### Results for crystals that contain nitrogen, Fermi velocity and density of states near the Fermi level

Below are 8 crystals that contain nitrogen with their Fermi velocity and density of states near the Fermi level. The values were calculated with PW91, using GPAW 26.7.0. The structures used here were relaxed beforehand with PBEsol. For completeness: the mean atomic mass is derived from the formula alone.

```
crystal,structure,mean Fermi velocity (×10⁵ m/s),mean atomic mass (u),DOS within 0.2 eV of the Fermi level (states/eV per atom)
HfMoN2,P-3m1,3.9,75.6,0.3
GaInSbN,Pmm2,7.5,80.1,0.3
HfMoCN,P3m1,3.5,75.1,0.4
HfWCN,P3m1,3.6,97.1,0.4
HfMoN2,P-6m2,4.5,75.6,0.4
TiVCN,P4/mmm,4.9,31.2,0.5
ZrMoN2,P4/mmm,5.1,53.8,0.6
CrMoN2,P-3m1,4.5,44.0,0.7
```

There is a tendency for the density of states near the Fermi level to be lower in crystals whose mean atomic mass is higher. Compare HfWCN with HfMoN2 (P-3m1): mean atomic mass 97.1 u against 75.6 u, density of states near the Fermi level 0.4 states/eV per atom against 0.3 states/eV per atom. The mean atomic mass of HfWCN is higher, and still its density of states near the Fermi level is higher. Calculations of this kind do not show whether all of these crystals can be made, and some of them exist only on paper.